**Formation energy and minimum direct gap results for crystals that contain magnesium**

Calculations with r2SCAN in the unnamed code were carried out for 7 crystals that contain magnesium. The table lists the resulting formation energy and minimum direct gap.

\begin{tabular}{lrrr}
\hline
crystal & structure & formation energy (eV/atom) & minimum direct gap (eV) \\
\hline
Ba4MgZr5O15 & Cmmm & -3.4216 & 3.79 \\
Mg4ZrHfO8 & C2/m & -3.2413 & 4.59 \\
Sr2MgWO6 & I4/m & -3.0205 & 3.47 \\
Mg2CdHgTe4 & P3m1 & -0.7141 & 0.96 \\
CsMgBi & P4/nmm & -0.6324 & 1.07 \\
MgGePN & P3m1 & -0.4929 & 2.44 \\
Mg2VGaP4 & I-4 & -0.4351 & 0.73 \\
\hline
\end{tabular}

The upper end of the formation energy range was -0.4351 eV/atom, for Mg2VGaP4. The lower end was -3.4216 eV/atom, for Ba4MgZr5O15. Crystals with a larger minimum direct gap generally had a lower formation energy.

The trend did not hold for MgGePN compared with Mg2CdHgTe4. Although MgGePN had the larger minimum direct gap (2.44 eV versus 0.96 eV), its formation energy (-0.4929 eV/atom) was higher than that of Mg2CdHgTe4 (-0.7141 eV/atom). Of the entries, 3 contain oxygen. Their mean formation energy was -3.2278 eV/atom, against -0.5686 eV/atom for the others.